Here you find 14 crystals that contain phosphorus with their density, effective hole mass and mean nearest-neighbour distance, each calculated with LDA in VASP 6.6.1.

| crystal | structure | density (g/cm³) | hole mass (mₑ) | mean nearest-neighbour distance (Å) |
|---|---|---|---|---|
| AlPO4 | C222_1 | 2.4 | 2.323 | 1.561 |
| Al6AsP5 | P-4m2 | 2.6 | 0.335 | 2.367 |
| AlB2PN2 | I-4m2 | 3.3 | 0.373 | 1.754 |
| Al5As4P | I-4 | 3.5 | 0.259 | 2.404 |
| AlInP2 | P3m1 | 3.8 | 0.296 | 2.398 |
| Al4Sb2AsP | I-4 | 3.8 | 0.248 | 2.454 |
| Mn2P2O7 | P2_1/c | 3.9 | 1.639 | 1.629 |
| AlIn3P4 | P-43m | 4.4 | 0.226 | 2.429 |
| YZn3As2P | P-6m2 | 4.5 | 0.130 | 2.367 |
| Ga2InP3 | I-4m2 | 4.5 | 0.183 | 2.376 |
| Ga4AsP3 | R3m | 4.6 | 0.184 | 2.345 |
| Ga4AsP3 | Pmm2 | 4.6 | 0.180 | 2.346 |
| GaIn2AsP2 | Imm2 | 5.1 | 0.100 | 2.417 |
| Ga5SbAs2P2 | I-4m2 | 5.1 | 0.109 | 2.408 |

AlPO4 has the largest effective hole mass in the table, 2.323 mₑ, and GaIn2AsP2 has the smallest, 0.100 mₑ. You can see a tendency for the effective hole mass to be smaller where the density is higher. Mn2P2O7 and Al5As4P go against the tendency. The density of Mn2P2O7 is higher (3.9 g/cm³, compared with 3.5 g/cm³), and still its effective hole mass is larger: 1.639 mₑ compared with 0.259 mₑ. The mean effective hole mass is 0.193 mₑ for the 8 crystals that contain arsenic and 0.840 mₑ for the rest.

Expect slightly high densities here, because LDA usually underestimates the volume a little.